**Computed density of states near the Fermi level and work function of films with (100) faces**

The density of states near the Fermi level and work function of 7 films with (100) faces, calculated at the RPBE level with PySCF 2.15.1, are listed in the table. The crystal structures had been relaxed beforehand with PBEsol.

```
crystal          crystal structure                    film  DOS within 0.2 eV of the Fermi level (states/eV per atom)  work function (eV)
TaMo2(100)                    Fmmm                   4.8 Å                                                       1.51                 3.4
MoAs2(100)                  I4/mmm                   8.4 Å                                                       0.77                 4.3
In2WMoAs2(100)                C2/m                   9.3 Å                                                       0.74                 4.0
GaMoAs(100)                   I4mm                   4.9 Å                                                       0.54                 4.5
TaPt4Si2Ge(100)                  –  7 Å, Ta at the surface                                                       0.42                 4.2
Pt2SiGe(100)                     –  7 Å, Ge at the surface                                                       0.41                 4.6
Pt4Si2GeSn(100)                  –  7 Å, Sn at the surface                                                       0.40                 4.6
```

- A mean work function of 4.0 eV is found for the 4 crystals that contain molybdenum, and of 4.5 eV for the others.
- As a general tendency, crystals whose density of states near the Fermi level is higher have a smaller work function.
- This tendency is not followed by MoAs2(100) and In2WMoAs2(100). Although the density of states near the Fermi level of MoAs2(100) is higher (0.77 states/eV per atom against 0.74 states/eV per atom), its work function of 4.3 eV is larger than the 4.0 eV of In2WMoAs2(100).